# Transverse speed of sound and Grüneisen parameter in a set of crystals of space group I4_1/amd that contain oxygen

I used UPET 0.3.1 with PET-OMAD-S to calculate the transverse speed of sound and Grüneisen parameter of 14 crystals of space group I4_1/amd that contain oxygen, and the table lists the results.

```
crystal,transverse speed of sound (km/s),Grüneisen parameter at 300 K
GeO2,4.0,0.93
ZrCO4,4.8,1.06
YTaO4,2.5,0.76
CaWO4,2.3,0.92
SnO2,2.7,0.84
CaCrO4,3.1,0.87
ScPO4,4.8,0.89
LiInO2,3.3,0.38
YAsO4,3.4,0.66
ScAsO4,4.0,0.82
YPO4,3.9,0.83
ZrSiO4,4.6,0.68
HfSiO4,3.9,0.67
YVO4,3.4,0.68
```

I find no clear connection between the transverse speed of sound and the Grüneisen parameter of these crystals.